Below are band gaps for 8 crystals of space group Pmm2. They come from calculations with LDA, carried out in SIESTA. The crystal structures had been relaxed with r2SCAN before these calculations. The mean atomic masses were worked out from the formulas alone.

\begin{tabular}{lrr}
\hline
crystal & band gap (eV) & mean atomic mass (u) \\
\hline
Zr3TiO8 & 2.6 & 37.46 \\
CaZr2PbO6 & 3.2 & 52.57 \\
B2SbAs & 0.8 & 54.58 \\
Al2SbAs & 0.9 & 62.66 \\
Si3Ge4Sn3C2 & 0.0 & 62.91 \\
ZrTiTa2N4 & 0.0 & 69.63 \\
Ga2SbAs & 0.0 & 84.03 \\
In2SbAs & 0.0 & 106.58 \\
\hline
\end{tabular}

In most pairs of crystals, the one with the higher mean atomic mass has the smaller band gap. CaZr2PbO6 and Zr3TiO8 go against this tendency. CaZr2PbO6 has the higher mean atomic mass (52.57 u against 37.46 u), yet its band gap is larger (3.2 eV against 2.6 eV).

Averaged over the 3 crystals that contain zirconium, the band gap is 1.9 eV. For the rest it is 0.3 eV. For B2SbAs 0.8 eV, Al2SbAs 0.9 eV, Ga2SbAs 0.0 eV, In2SbAs 0.0 eV, only one element changes, moving down a group, but the band gap does not follow a single direction.